### Calculated net spin moment per atom, lattice parameter a and density of crystals of space group I4/mcm

The table lists 8 crystals of space group I4/mcm together with their net spin moment per atom, lattice parameter a and density. All values were calculated with PBEsol in the unnamed code.

| crystal | net moment per atom (μB) | a (Å) | density (g/cm³) |
|---|---|---|---|
| CaRuO3 | 0.07 | 5.463 | 5.57 |
| RuPbO3 | 0.25 | 5.507 | 9.81 |
| SrRuO3 | 0.32 | 5.481 | 6.62 |
| KNiF3 | 0.40 | 5.658 | 4.01 |
| FeBi2 | 0.77 | 6.892 | 11.82 |
| KCrF3 | 0.80 | 5.829 | 3.51 |
| KFeF3 | 0.80 | 5.776 | 3.70 |
| Fe2B | 1.09 | 4.984 | 7.88 |

We look for a trend between the net spin moment per atom and the density. This table shows none.